Runs with r2SCAN in VASP give the lattice parameter b, density, band gap and lattice parameter c of 6 crystals of space group Pmc2_1 that contain boron shown below.

| crystal | b (Å) | density (g/cm³) | band gap (eV) | c (Å) |
|---|---|---|---|---|
| AlBN2 | 5.0030 | 3.40 | 4.755 | 4.5544 |
| B2PN | 5.0304 | 3.19 | 1.221 | 4.7836 |
| GaBPN | 5.6819 | 4.41 | 0.766 | 5.1505 |
| InBPN | 6.2281 | 5.13 | 0.000 | 5.2170 |
| Nb3BC | 6.1033 | 8.19 | 0.000 | 6.1079 |
| ScNbB2 | 4.8846 | 5.39 | 0.000 | 6.3831 |

Crystals with a larger lattice parameter c tend to have a smaller band gap.